Crystals of space group R-3m compared by minimum direct gaps

The minimum direct gaps of 6 crystals of space group R-3m were calculated with AM05, using VASP, and are collected in the table. All structures were first relaxed using PBEsol. Unlike the other columns, the mean atomic mass comes directly from the formula.

| crystal | mean atomic mass (u) | minimum direct gap (eV) |
|---|---|---|
| Ba2Al2HgO6 | 57 | 1.0 |
| Si5GeN8 | 23 | 2.4 |
| ScInN2 | 47 | 1.5 |
| ScAlN2 | 25 | 1.4 |
| Ba2Ga2HgO6 | 65 | 0.7 |
| Ba2In2HgO6 | 73 | 0.4 |

The largest minimum direct gap belongs to Si5GeN8 (2.4 eV) and the smallest to Ba2In2HgO6 (0.4 eV). Where the mean atomic mass is higher, the minimum direct gap is mostly smaller. The tendency does not hold for ScInN2 and ScAlN2. Although ScInN2 has the higher mean atomic mass of the two (47 u, 25 u), its minimum direct gap of 1.5 eV is larger than the 1.4 eV of ScAlN2. For the 3 crystals that contain oxygen, the mean minimum direct gap is 0.7 eV. The remaining crystals give 1.8 eV. The minimum direct gap decreases steadily down the group in Ba2Al2HgO6 1.0 eV, Ba2Ga2HgO6 0.7 eV, Ba2In2HgO6 0.4 eV.